# Table of minimum direct gaps for crystals of space group I4/mmm

The table below gives the minimum direct gaps of 13 crystals of space group I4/mmm, calculated with HSE06@PBE in GPAW. The structures used had previously been relaxed with PBE. The mean atomic mass requires no calculation, being determined by the formula.

| crystal | minimum direct gap (eV) | mean atomic mass (u) |
|---|---|---|
| NaLi2F3 | 9.5 | 15.64 |
| Ca4Sb2O | 2.1 | 59.98 |
| Zn2SiO4 | 3.8 | 31.83 |
| Cd2SnF6 | 4.0 | 50.84 |
| Li2AgF3 | 4.4 | 29.79 |
| Ca3Br4F2 | 5.3 | 53.09 |
| SnPb2O4 | 3.2 | 85.30 |
| NaAgO | 2.5 | 48.95 |
| Sr4As2O | 2.0 | 73.76 |
| CsAuI3 | 1.2 | 142.12 |
| Mg2SiO4 | 6.0 | 20.10 |
| Cs2HgO2 | 3.7 | 99.68 |
| Sr2SnO4 | 4.5 | 51.14 |

The minimum direct gap ranges from 1.2 eV for CsAuI3 to 9.5 eV for NaLi2F3. The minimum direct gaps and mean atomic masses broadly run in opposite directions: crystals with a larger minimum direct gap mostly show a lower mean atomic mass.

Compare Ca3Br4F2 with Zn2SiO4: the minimum direct gap is 5.3 eV for Ca3Br4F2 and 3.8 eV for Zn2SiO4, so larger for Ca3Br4F2, whereas the mean atomic mass of Ca3Br4F2, 53.09 u, is higher than that of Zn2SiO4, 31.83 u. Averaged over the 4 crystals that contain fluorine, the minimum direct gap is 5.8 eV. For the others the mean is 3.2 eV.